# The density of states near the Fermi level and work function of selected films with (0001) faces, as calculated

The table below collects the density of states near the Fermi level and work function for 6 films with (0001) faces. Every value comes from a PBE calculation carried out in CP2K. Structural relaxation was done in a separate, earlier step with LDA, and the values here were computed on the resulting structures.

```
crystal       crystal structure    film  DOS within 0.2 eV of the Fermi level (states/eV per atom)  work function (eV)
Hf(0001)                 P6/mmm  16.2 Å                                                       0.72               3.212
La3Sc(0001)            P6_3/mmc  11.3 Å                                                       1.62               3.419
Mo2P2O(0001)               R-3m   6.2 Å                                                       0.92               4.790
Ti3Pb(0001)            P6_3/mmc   7.0 Å                                                       1.96               4.247
Ti2O3(0001)                R-3c   9.2 Å                                                       0.99               2.972
TaSi2(0001)              P6_222   8.7 Å                                                       0.71               4.339
```

Among the crystals listed, the highest density of states near the Fermi level belongs to Ti3Pb(0001) (1.96 states/eV per atom) and the lowest density of states near the Fermi level to TaSi2(0001) (0.71 states/eV per atom). No clear trend connects the density of states near the Fermi level with the work function here.